Calculated minimum direct gap and electron affinity for sheets that contain tin

Below are the minimum direct gap and electron affinity for 11 sheets that contain tin. All values are my own calculations, done with r2SCAN+D3(BJ) in VASP. Structure relaxation was done earlier, with PBE+D3(BJ).

```
crystal	form	minimum direct gap (eV)	electron affinity (eV)
Na2SnH6O6	single layer	4.65	1.67
BaSnF4	2 layers	3.82	2.08
SnO	single layer	3.66	2.32
Mg2SnBr6	single layer	3.59	3.37
SnPbO2	2 layers	2.58	3.66
SnPb3I8	2 layers	2.56	3.67
MgSn2O3	2 layers	1.89	3.76
SnS2	3 layers	2.07	5.17
Sn3Se2S4	single layer	1.27	5.18
SnSe2	single layer	1.39	5.26
SnO2	3 layers	2.80	6.05
```

Of all entries, SnO2 comes out with the largest electron affinity (6.05 eV). The smallest electron affinity is that of Na2SnH6O6, at 1.67 eV. Sorting by electron affinity roughly reverses the order by minimum direct gap, since larger electron affinities tend to come with smaller minimum direct gaps. I note SnO2 against MgSn2O3 as an exception: the electron affinity is 6.05 eV vs. 3.76 eV, so the electron affinity of SnO2 is larger, while its minimum direct gap, 2.80 eV, is larger than the 1.89 eV I get for MgSn2O3.